The table lists the formation energy and mean nearest-neighbour distance of 20 crystals that contain germanium, calculated with PBE+D3(BJ) in VASP 6.6.1. The calculations do not provide the mean atomic mass. It is obtained from the formula of each crystal.

```
crystal     structure  formation energy (eV/atom)  mean atomic mass (u)  mean nearest-neighbour distance (Å)
HfTiGe2O8        Pmm2                     -2.3390                 41.63                               1.8876
HfNbGe2O8        Pmm2                     -2.2035                 45.39                               1.9448
ZrGePb2O6        I4mm                     -2.0388                 67.42                               2.0823
ZrGePb2O6        Amm2                     -1.9984                 67.42                               2.0123
GeO2           P3_221                     -1.5875                 34.88                               1.7853
Si3GeC2O4          C2                     -1.3787                 24.49                               1.7286
ZrGe2SnS8        Pmm2                     -0.5649                 50.97                               2.4244
CaGe2       CdI2 type                     -0.5311                 61.78                               2.7018
GeSn2Se4S2         Cm                     -0.3267                 76.67                               2.5848
Ge4SeS7          P3m1                     -0.3133                 49.49                               2.4294
Ge5Se2S8        P-3m1                     -0.2952                 51.84                               2.4392
Al2GePbI2        P3m1                     -0.2103                 97.93                               2.8260
Ge2Se3S         P-3m1                     -0.1870                 69.04                               2.5266
Ge2Se3S          P3m1                     -0.1869                 69.04                               2.5268
GeBiSbSe4         R3m                     -0.0871                102.75                               2.7673
SiGeBi2Cl2       Pmm2                      0.0187                 98.26                               2.5081
GePbAs2           R3m                      0.1622                107.42                               2.5280
GeC          wurtzite                      0.3420                 42.32                               1.9768
GePbC2         P6_3mc                      1.0722                 75.96                               2.0638
GeC7            P-6m2                      1.1729                 19.59                               1.5728
```

Of all crystals listed, Al2GePbI2 has the largest mean nearest-neighbour distance (2.8260 Å), while GeC7 has the smallest mean nearest-neighbour distance (1.5728 Å). The mean atomic mass mostly increases with the mean nearest-neighbour distance, so a larger mean nearest-neighbour distance usually means a higher mean atomic mass.

A departure from this pattern appears for CaGe2 and SiGeBi2Cl2. The mean nearest-neighbour distance is larger for CaGe2 (2.7018 Å) than for SiGeBi2Cl2 (2.5081 Å), yet the mean atomic mass is lower for CaGe2 (61.78 u) than for SiGeBi2Cl2 (98.26 u). The comparison of Ge4SeS7 with ZrGePb2O6 (Amm2) also departs from the tendency. The mean nearest-neighbour distance is 2.4294 Å for Ge4SeS7 and 2.0123 Å for ZrGePb2O6 (Amm2), so it is larger for Ge4SeS7. The mean atomic mass of Ge4SeS7, 49.49 u, is nonetheless lower than the 67.42 u obtained for ZrGePb2O6 (Amm2). Ge2Se3S (P-3m1) and GePbAs2 have nearly the same mean nearest-neighbour distance, 2.5266 Å and 2.5280 Å, but their mean atomic mass differs clearly, 69.04 u against 107.42 u.